Defect formation energy, maximum shift of a host atom and outward shift of the neighbours in a set of antimony vacancies

We calculated the defect formation energy, maximum shift of a host atom and outward shift of the neighbours of 9 antimony vacancies with PET-MAD-S 1.6 in UPET, and the table collects the results.

<table>
<tr><th>crystal</th><th>crystal structure</th><th>defect</th><th>defect formation energy (eV)</th><th>max. shift of a host atom (Å)</th><th>mean outward shift of neighbours (Å)</th></tr>
<tr><td>Al5GaSb6</td><td>Pm</td><td>Sb vacancy (site 6 of 6), cell of 23 atoms</td><td>3.8</td><td>0.7</td><td>−0.2</td></tr>
<tr><td>AlGa2Sb3</td><td>P3m1</td><td>Sb vacancy (next to 3 Al and 1 Ga), cell of 23 atoms</td><td>3.6</td><td>0.8</td><td>0.1</td></tr>
<tr><td>Tl3SbS3</td><td>R3m</td><td>Sb vacancy, cell of 27 atoms</td><td>3.2</td><td>1.3</td><td>1.1</td></tr>
<tr><td>SrCu2Sb2</td><td>P4/nmm</td><td>Sb vacancy (5-fold site), cell of 29 atoms</td><td>2.8</td><td>0.5</td><td>−0.3</td></tr>
<tr><td>LaPd2Sb2</td><td>P4/nmm</td><td>Sb vacancy (5-fold site), cell of 29 atoms</td><td>2.5</td><td>1.7</td><td>−0.6</td></tr>
<tr><td>Sb2Se3</td><td>–</td><td>Sb vacancy (6-fold site), sheet, cell of 29 atoms</td><td>2.1</td><td>0.7</td><td>0.0</td></tr>
<tr><td>BiSb7</td><td>R3m</td><td>Sb vacancy (site 1 of 3), cell of 31 atoms</td><td>1.5</td><td>0.4</td><td>−0.3</td></tr>
<tr><td>TaCoSb</td><td>half-Heusler</td><td>Sb vacancy, cell of 23 atoms</td><td>0.7</td><td>0.3</td><td>0.0</td></tr>
<tr><td>LiSb</td><td>P4/mmm</td><td>Sb vacancy, cell of 31 atoms</td><td>−0.4</td><td>0.2</td><td>0.0</td></tr>
</table>

Crystals with a higher defect formation energy mostly have a larger maximum shift of a host atom as well. The Sb vacancy in Al5GaSb6 and the Sb vacancy in LaPd2Sb2 go against this tendency: the Sb vacancy in Al5GaSb6 has the higher defect formation energy (3.8 eV against 2.5 eV), yet its maximum shift of a host atom, 0.7 Å, is smaller than that of the Sb vacancy in LaPd2Sb2, 1.7 Å. The largest maximum shift of a host atom belongs to the Sb vacancy in LaPd2Sb2, at 1.7 Å. The smallest belongs to the Sb vacancy in LiSb, at 0.2 Å. All defects here carry no charge. Their energies assume that atoms are exchanged with the pure elements.